Calculations with RPBE in SIESTA were performed for 6 films that contain oxygen, and the resulting work function and surface energy are collected in the table below.

\begin{tabular}{lrrrr}
\hline
crystal & crystal structure & film & work function (eV) & surface energy (J/m²) \\
\hline
Ti2O3(0001) & R-3c & 9.3 Å & 2.44 & 1.39 \\
HfWO4(010) & Cmmm & 10.5 Å & 3.18 & 0.71 \\
VO2(001) & P4\_2/mnm & 4.3 Å & 4.81 & 1.28 \\
CuO(101) & P4\_2/mmc & 10.3 Å & 5.33 & 0.65 \\
PtOsO4(010) & Cmmm & 9.7 Å & 5.99 & 0.80 \\
VMnO4(100) & Cmmm & 6.3 Å & 6.19 & 0.39 \\
\hline
\end{tabular}

For most entries, a larger work function is accompanied by a lower surface energy. This does not hold for VO2(001) and HfWO4(010). The work function of VO2(001) is larger (4.81 eV against 3.18 eV), but its surface energy is higher (1.28 J/m² against 0.71 J/m²). The smallest work function is obtained for Ti2O3(0001), with 2.44 eV, and the largest for VMnO4(100), with 6.19 eV.